## Crystals of space group P4/mmm and their elastic constant C33, elastic constant C12 and elastic constant C11

The table below lists elastic constant C33, elastic constant C12 and elastic constant C11 for 8 crystals of space group P4/mmm. All values were calculated with PET-MAD-S 1.6 in UPET 0.3.1.

| crystal | C33 (GPa) | C12 (GPa) | C11 (GPa) |
|---|---|---|---|
| LiCu4Sb2P | 122.90 | 31 | 44 |
| CsAgF2 | 74.01 | 45 | 47 |
| CsSnBrCl2 | 50.53 | 13 | 51 |
| MoTeS6 | 158.28 | 80 | 66 |
| Al4Cu3Pt | 184.39 | 128 | 120 |
| Sc2PCl3 | 201.58 | 28 | 152 |
| Ba2TaInO6 | 229.24 | 91 | 304 |
| Zr3HfN4 | 484.22 | 184 | 378 |

Crystals with a higher elastic constant C33 mostly have a higher elastic constant C12 as well. It is a tendency, not a strict rule. Sc2PCl3 and CsAgF2 go against this. Sc2PCl3 has the higher elastic constant C33, 201.58 GPa against 74.01 GPa. Yet its elastic constant C12 is lower, 28 GPa against 45 GPa. The highest elastic constant C12 belongs to Zr3HfN4, with 184 GPa. The lowest belongs to CsSnBrCl2, with 13 GPa.